The table below lists the band gaps of 10 crystals that contain caesium, as they were calculated with SCAN in VASP 6.6.1. The crystal structures had been relaxed beforehand with PBEsol. The mean atomic mass was derived from the formula of each crystal rather than from the calculations.

| crystal | structure | band gap (eV) | mean atomic mass (u) |
|---|---|---|---|
| CsPbBr3 | Pnma | 3.1 | 116 |
| Cs3Zr3Cu2AuN6 | C222 | 0.4 | 72 |
| CsRbPtI6 | F-43m | 0.6 | 131 |
| CsMn2P2 | I4/mmm | 0.0 | 61 |
| CsNa3 | P4/mmm | 0.0 | 50 |
| CsRbH2 | P4/mmm | 2.4 | 55 |
| CsMoF3 | cubic perovskite | 0.0 | 57 |
| CsVO2 | P4/mmm | 0.0 | 54 |
| CsCNO | Pnma | 5.0 | 44 |
| Cs2HgS2O6 | R-3m | 2.0 | 57 |

Between the mean atomic mass and the band gap, no clear relation could be made out for these crystals. The mean atomic mass of CsRbH2, 55 u, lay close to that of CsVO2, 54 u. Their band gap, on the other hand, was clearly different: 2.4 eV against 0.0 eV.